Results for point defects in crystals that contain iridium: change in volume per atom and distance to the site's neighbours

For 10 point defects in crystals that contain iridium, the change in volume per atom and distance to the site's neighbours were calculated with UPET at the PET-OMat-S level. The results are given in the table.

```
crystal,crystal structure,defect,change in volume (%),mean distance to neighbours (Å)
TiIrO4,Cmmm,"Ru-doped, cell of 24 atoms",-0.33,1.981
Sc3Ir2RuP3,Amm2,16.7% As,1.61,2.631
Nb3Ir,Pm-3n,"Pd-doped, cell of 32 atoms",0.16,2.916
Al4NiPt2Ir,Pmm2,25% Cd,8.68,3.058
MgAl2Ir,Heusler,"Ni-doped, cell of 32 atoms",-1.42,2.532
CaIrSi3,I4mm,"Ga-doped, cell of 25 atoms",0.87,2.618
Ti3Ir,Pm-3n,16.7% Hf,4.17,2.957
LaIr2,cubic Laves,6.25% Cu,-0.49,2.718
CoIrSi4,R-3m,"Fe-doped, cell of 24 atoms",-2.12,2.340
Ir,hcp,"Pt-doped, cell of 36 atoms",0.24,2.766
```

Where the change in volume per atom is larger, the distance to the site's neighbours is mostly larger too. Not every pair fits. For Sc3Ir2RuP3 with 16.7% As the change in volume per atom is 1.61 % and the distance to the site's neighbours is 2.631 Å. For Pd-doped Nb3Ir they are 0.16 % and 2.916 Å. The distance to the site's neighbours of Sc3Ir2RuP3 with 16.7% As is smaller, although its change in volume per atom is larger. Among the crystals listed, the distance to the site's neighbours is largest for Al4NiPt2Ir with 25% Cd, at 3.058 Å, and smallest for Ru-doped TiIrO4, at 1.981 Å.